# Table of calculated distance to the site's neighbours, change in volume per atom and gap between filled and empty levels: ruthenium-doped crystals

Below are 8 ruthenium-doped crystals, each with its distance to the site's neighbours, change in volume per atom and gap between filled and empty levels as calculated with PBE in VASP.

```
crystal    crystal structure                      defect  mean distance to neighbours (Å)  change in volume (%)  gap between filled and empty levels (eV)
In3AsP2                 P3m1  Ru-doped, cell of 24 atoms                           2.3144                 -2.88                                     0.000
AlIn4P5                  R3m  Ru-doped, cell of 30 atoms                           2.2764                 -2.08                                     0.000
GaInP2                  P3m1  Ru-doped, cell of 36 atoms                           2.2937                 -0.41                                     0.000
K2BiSbO6                  R3  Ru-doped, cell of 40 atoms                           1.9504                 -0.29                                     0.000
TaAlPb2O6             P4/mmm  Ru-doped, cell of 40 atoms                           1.9651                 -0.93                                     0.108
K2TaNbO6               Fm-3m  Ru-doped, cell of 40 atoms                           1.9910                 -0.90                                     0.308
NaLiNb2O6                 R3  Ru-doped, cell of 40 atoms                           1.9011                 -1.22                                     0.809
KNbO3                    R3m  Ru-doped, cell of 35 atoms                           1.9079                 -1.83                                     0.819
```

Crystals with a larger distance to the site's neighbours mostly have a smaller gap between filled and empty levels. Counter to this tendency, the gap between filled and empty levels of Ru-doped K2TaNbO6 (0.308 eV) is larger than that of Ru-doped K2BiSbO6 (0.000 eV), even though the distance to the site's neighbours of Ru-doped K2TaNbO6 is larger (1.9910 Å vs 1.9504 Å). For the 3 crystals that contain indium, the mean distance to the site's neighbours comes to 2.2948 Å. The remaining crystals average 1.9431 Å. Ru-doped NaLiNb2O6 marks the lower end of the distance to the site's neighbours values with 1.9011 Å, and Ru-doped In3AsP2 the upper end with 2.3144 Å.